# Table of Poisson's ratio, longitudinal speed of sound and elastic constant C12 for crystals that contain titanium

The table lists the Poisson's ratio, longitudinal speed of sound and elastic constant C12 of 17 crystals that contain titanium, calculated with PET-OMAD-S in UPET.

```
crystal       structure  Poisson's ratio  longitudinal speed of sound (km/s)  C12 (GPa)
Ti3MoN4           P-6m2             0.21                                9.18        122
Hf3TiCN3           P4mm             0.23                                6.28        189
Ti2NbAl5         P4/mmm             0.23                                6.89         89
TiNbC2         I4_1/amd             0.25                                8.41        109
Zr3Hf2TiN6         P3m1             0.26                                6.83        137
TiTaAl2Ru4         R-3m             0.28                                6.02        141
Li2TiMoO6            R3             0.28                                6.55         53
TiTa2MoC2          P3m1             0.32                                5.43        108
TiAlMo2          P4/mmm             0.33                                5.73        143
TiWSi2C4           P3m1             0.33                                7.10        130
Ti2PtW           P4/mmm             0.34                                4.70        136
TiCdAs2             R3m             0.34                                3.08         62
TiW2             I4/mmm             0.36                                4.48        168
TiTa2Ru3         P4/mmm             0.36                                5.06        149
Ti2Ta3Si2C3         R3m             0.39                                5.19        126
Ti3Ta3Cu2Ru4      P-3m1             0.40                                4.77        163
Ti4W5             P-3m1             0.41                                4.20        159
```

At 9.18 km/s, the longitudinal speed of sound of Ti3MoN4 is the highest in the table. That of TiCdAs2, 3.08 km/s, is the lowest. On the whole, the Poisson's ratio is lower where the longitudinal speed of sound is higher. The tendency does not hold for TiWSi2C4 and Hf3TiCN3. Although TiWSi2C4 has the higher longitudinal speed of sound of the two (7.10 km/s, 6.28 km/s), its Poisson's ratio of 0.33 is higher than the 0.23 of Hf3TiCN3. Averaged over the 3 crystals that contain nitrogen, the longitudinal speed of sound is 7.43 km/s, against 5.54 km/s for the rest.